The table below lists the ionisation energy, mean nearest-neighbour distance and surface energy of 9 films that contain germanium. I calculated all values with PBE in GPAW.

```
crystal,crystal structure,film,ionisation energy (eV),mean nearest-neighbour distance (Å),surface energy (J/m²)
SiGeO4(001),P2_1,7.1 Å,8.07,1.65,1.5
GeSe2O6(010),P2_1/c,7.0 Å,7.45,1.75,0.5
HfGeO4(001),I4_1/a,5.3 Å,7.38,1.86,0.9
GeO2(001),P4_2/mnm,8.7 Å,7.03,1.85,1.9
GeSe2(110),I-42d,6.4 Å,5.86,2.32,0.4
ZnGeN2(11-20),R3m,6.4 Å,5.60,1.86,1.1
Si2GeSnC2(11-20),P3m1,5.3 Å,4.51,1.98,0.9
Si3Ge3SnC(010),Cm,7.6 Å,4.50,2.19,0.7
GePb(110),zinc blende,4.5 Å,4.33,2.76,0.4
```

In most cases, the crystal with the higher ionisation energy has the smaller mean nearest-neighbour distance. One counterexample is GeSe2(110) compared with Si2GeSnC2(11-20). Its ionisation energy is higher (5.86 eV versus 4.51 eV), while its mean nearest-neighbour distance is larger (2.32 Å versus 1.98 Å). In this table SiGeO4(001) has the highest ionisation energy, 8.07 eV, and GePb(110) the lowest, 4.33 eV. The 4 crystals that contain oxygen have a mean ionisation energy of 7.48 eV. For the others the mean is 4.96 eV.